Calculated density, band gap and lattice parameter a of crystals of space group I4/m

For this part of the work we calculated the density, band gap and lattice parameter a of 14 crystals of space group I4/m, using r2SCAN+rVV10 as implemented in the unnamed code, and the results are collected in the table below. Unlike the other columns, the mean atomic mass was not calculated but taken from the formula of each crystal.

```
crystal    mean atomic mass (u)  density (g/cm³)  band gap (eV)   a (Å)
Ca2ScVO6                  27.20             3.99           1.95  5.3779
Mg2ZrTiO6                 28.37             4.16           3.14  5.4140
Ca2ZrTiO6                 31.52             4.34           3.37  5.4912
CrNi4                     57.35             9.17           0.00  5.5030
Sr2MgMoO6                 39.15             5.34           2.57  5.5389
Sr2TiSnO6                 43.78             5.83           3.65  5.5808
Sr2ZrTiO6                 41.03             5.32           3.13  5.6247
Cu4W                      87.60            11.86           0.00  5.6275
Cu4Mo                     70.03             9.48           0.00  5.6332
ZrTiPb2O6                 64.95             8.28           2.44  5.6629
Ni4W                      83.72            12.36           0.00  5.6650
Pd4W                     121.90            13.83           0.00  6.1893
Au4W                     194.34            19.26           0.00  6.3578
Cu4Pd                     72.12             9.94           0.00  8.1103
```

Of all the entries, Au4W shows the highest density, namely 19.26 g/cm³, and Ca2ScVO6 the lowest, namely 3.99 g/cm³. The table suggests that a higher density goes, more often than not, with a higher mean atomic mass. Against this trend, CrNi4 combines a higher density than ZrTiPb2O6 (9.17 g/cm³ versus 8.28 g/cm³) with a mean atomic mass that is lower (57.35 u versus 64.95 u). In spite of its heavier atoms, ZrTiPb2O6 is less dense than CrNi4, and this is explained by the larger volume per atom of ZrTiPb2O6: 13.0 Å³, while that of CrNi4 is 10.4 Å³. Because density equals mean atomic mass over volume per atom, this is sufficient to reverse the order set by the masses. Along Mg2ZrTiO6 4.16 g/cm³, Ca2ZrTiO6 4.34 g/cm³, Sr2ZrTiO6 5.32 g/cm³, where only one element is replaced by the next one down its group, each step brings a rise in the density. The 4 crystals that contain tungsten have a mean density of 14.33 g/cm³, against 6.58 g/cm³ for the remaining ones.